The table lists the band gap, shear modulus and longitudinal speed of sound of 8 crystals that contain boron. All values were calculated with LDA in GPAW.

| crystal | band gap (eV) | shear modulus (GPa) | longitudinal speed of sound (km/s) |
|---|---|---|---|
| BP (zinc blende) | 1.15 | 168.8 | 11.45 |
| CuBTe2 (I-42d) | 1.05 | 49.2 | 4.77 |
| BPSe4 (I-4) | 0.78 | 21.3 | 3.70 |
| AlBP2 (R3m) | 0.32 | 74.4 | 8.92 |
| CeB6 (Pm-3m) | 0.00 | 128.2 | 8.39 |
| CaB6 (Pm-3m) | 0.00 | 87.6 | 10.45 |
| In2BAsP2 (I-4m2) | 0.00 | 34.7 | 5.05 |
| LaB6 (Pm-3m) | 0.00 | 143.9 | 8.81 |

The data give no sign of a systematic connection between band gap and shear modulus.